Listed below are the effective electron mass and band gap of 8 crystals that contain nitrogen, each of them calculated at the r2SCAN level with Quantum ESPRESSO. The crystal structures used in these calculations had previously been relaxed with rev-vdW-DF2.

| crystal | structure | electron mass (mₑ) | band gap (eV) |
|---|---|---|---|
| AlBN2 | Pmma | 0.463 | 2.734 |
| ScB2N3 | Fmm2 | 0.534 | 1.085 |
| AlBN2 | P3m1 | 0.524 | 2.515 |
| AlN | P6_3/mmc | 0.301 | 2.226 |
| AlB2N3 | Fmm2 | 0.640 | 3.386 |
| BN | P-6m2 | 0.791 | 4.944 |
| BN | P6_3/mmc | 0.545 | 4.153 |
| AlN | P-6m2 | 0.213 | 2.156 |

The band gap and the effective electron mass broadly move together in this set, so that crystals with a larger band gap mostly show a larger effective electron mass as well. The comparison between AlBN2 (Pmma) and ScB2N3 does not fit this picture. The band gap of AlBN2 (Pmma) is 2.734 eV, larger than the 1.085 eV of ScB2N3, but the effective electron mass of AlBN2 (Pmma) is smaller, at 0.463 mₑ compared with 0.534 mₑ. Within this set, BN (P-6m2) has the largest band gap, at 4.944 eV, whereas ScB2N3 has the smallest band gap, at 1.085 eV.